### Tellurium-doped crystals: gap between filled and empty levels and substitution energy

For 10 tellurium-doped crystals, the gap between filled and empty levels and substitution energy were calculated with PBE+D3(BJ) using VASP 6.6.1, and the results are given below.

```
crystal     crystal structure                                                                defect  gap between filled and empty levels (eV)  substitution energy (eV)
W2Mo2SeS7                P3m1                                            Te-doped, cell of 48 atoms                                       0.6                       1.5
SiPBr                    Ima2                                            Te-doped, cell of 30 atoms                                       0.3                       1.2
HfSn4Se3S7                 Cm                                            Te-doped, cell of 30 atoms                                       0.3                       0.6
MgBr2               CdI2 type  Te-doped, −0.5% biaxial strain in the (0001) plane, cell of 27 atoms                                       0.0                       3.3
SiPCl                      Cc                                            Te-doped, cell of 30 atoms                                       0.0                       1.5
Al2B2AsPN2              P-6m2                                            Te-doped, cell of 32 atoms                                       0.0                       2.9
SbBr3                    C2/m                                            Te-doped, cell of 32 atoms                                       0.2                       2.0
BiSbSe2I2              Pmn2_1                                            Te-doped, cell of 24 atoms                                       1.2                       0.4
ZrHfSnSe6                P3m1                                            Te-doped, cell of 36 atoms                                       0.1                       0.8
YIO                    P4/nmm                                            Te-doped, cell of 24 atoms                                       0.0                       2.3
```

Crystals with a higher substitution energy mostly have a smaller gap between filled and empty levels. Te-doped W2Mo2SeS7 goes against this tendency: its substitution energy is higher than that of Te-doped ZrHfSnSe6 (1.5 eV against 0.8 eV), yet its gap between filled and empty levels is larger (0.6 eV against 0.1 eV). The substitution energy ranges from 0.4 eV for Te-doped BiSbSe2I2 to 3.3 eV for Te-doped MgBr2.

Only neutral defects are considered, and each energy assumes that atoms are exchanged with the pure elements.